# Calculated volume per atom and density of crystals that contain platinum

The table lists volume per atom and density for 11 crystals that contain platinum, calculated with TPSS in VASP.

```
crystal       structure  volume per atom (Å³)  density (g/cm³)
Al4CuPt3             R3                 14.38            10.93
PtS            P4_2/mmc                 18.93             9.96
CoPtIr2Si4           Pm                 13.79            11.30
Ti3Al6CuPt2        Imm2                 15.02             6.99
YbPt5            P6/mmm                 18.01            17.65
K2PtI6            Fm-3m                 41.36             4.62
Ni3Pt        Cu3Au type                 11.87            12.98
Al3Pt2            P-3m1                 16.10             9.72
K2PtC2            P-3m1                 24.58             4.02
PtGe2          fluorite                 18.48            10.19
Al4NiPt3             R3                 14.10            11.07
```

Of all entries, K2PtC2 shows the lowest density, 4.02 g/cm³, and YbPt5 the highest density, 17.65 g/cm³. Sorting by density roughly reverses the order by volume per atom: the higher the density, the smaller the volume per atom, on the whole.

Not every pair follows the rule. The density of YbPt5 is higher than that of Al4CuPt3, 17.65 g/cm³ against 10.93 g/cm³, yet its volume per atom, 18.01 Å³, is larger than that of Al4CuPt3, 14.38 Å³. YbPt5 is denser than Al4CuPt3 even with a larger volume per atom, because its atoms are heavier on average (191.41 u against 94.59 u). Density divides mean atomic mass by volume per atom, and here the mass term wins.